Calculated gap between filled and empty levels, outward shift of the neighbours and defect formation energy are given for 11 point defects in crystals that contain sulfur. The calculations were done with r2SCAN in VASP.

```json
[
  {"crystal": "MgZn2S3", "crystal structure": "I-4m2", "defect": "S vacancy (next to 4 Zn), cell of 29 atoms", "gap between filled and empty levels (eV)": 2.71, "mean outward shift of neighbours (Å)": -0.2, "defect formation energy (eV)": 4.2},
  {"crystal": "MgGeCS", "crystal structure": "Pmm2", "defect": "S-on-Ge antisite, cell of 32 atoms", "gap between filled and empty levels (eV)": 0.75, "mean outward shift of neighbours (Å)": -0.2, "defect formation energy (eV)": 1.9},
  {"crystal": "MgZn5Te3S3", "crystal structure": "P3m1", "defect": "Zn-on-Te antisite (site 3 of 3), cell of 36 atoms", "gap between filled and empty levels (eV)": 0.00, "mean outward shift of neighbours (Å)": -0.1, "defect formation energy (eV)": 3.7},
  {"crystal": "Zn2SeS", "crystal structure": "R3m", "defect": "Se-on-S antisite (site 2 of 2), cell of 32 atoms", "gap between filled and empty levels (eV)": 2.02, "mean outward shift of neighbours (Å)": 0.1, "defect formation energy (eV)": 0.3},
  {"crystal": "Cd6Te2Se3S", "crystal structure": "P3m1", "defect": "Te vacancy (site 1 of 2), cell of 35 atoms", "gap between filled and empty levels (eV)": 0.52, "mean outward shift of neighbours (Å)": -0.4, "defect formation energy (eV)": 2.4},
  {"crystal": "Pb2SeS", "crystal structure": "P4/mmm", "defect": "Se-on-S antisite, cell of 32 atoms", "gap between filled and empty levels (eV)": 0.53, "mean outward shift of neighbours (Å)": 0.0, "defect formation energy (eV)": -0.1},
  {"crystal": "Cd3SeS2", "crystal structure": "Imm2", "defect": "Cd vacancy (next to 2 S and 2 Se), cell of 29 atoms", "gap between filled and empty levels (eV)": 1.34, "mean outward shift of neighbours (Å)": -0.5, "defect formation energy (eV)": 3.8},
  {"crystal": "Rb4Ni3Pd3S8", "crystal structure": "C2", "defect": "Ni-on-Pd antisite (site 3 of 3), cell of 36 atoms", "gap between filled and empty levels (eV)": 1.15, "mean outward shift of neighbours (Å)": -0.1, "defect formation energy (eV)": -0.1},
  {"crystal": "HfSn3S8", "crystal structure": "R-3m", "defect": "Sn-on-S antisite (next to 3 Sn), cell of 24 atoms", "gap between filled and empty levels (eV)": 0.00, "mean outward shift of neighbours (Å)": 0.0, "defect formation energy (eV)": 1.3},
  {"crystal": "KCSN", "crystal structure": "Pbcm", "defect": "K vacancy, cell of 31 atoms", "gap between filled and empty levels (eV)": 0.00, "mean outward shift of neighbours (Å)": 0.2, "defect formation energy (eV)": 4.4},
  {"crystal": "ZnCd3S4", "crystal structure": "Cm", "defect": "S-on-Cd antisite (site 2 of 3), cell of 32 atoms", "gap between filled and empty levels (eV)": 1.41, "mean outward shift of neighbours (Å)": 0.2, "defect formation energy (eV)": 3.3}
]
```

Averaged over the 3 crystals that contain cadmium, the outward shift of the neighbours is -0.2 Å. Averaged over the others, it is 0.0 Å. In this table, no clear relation is seen between outward shift of the neighbours and gap between filled and empty levels.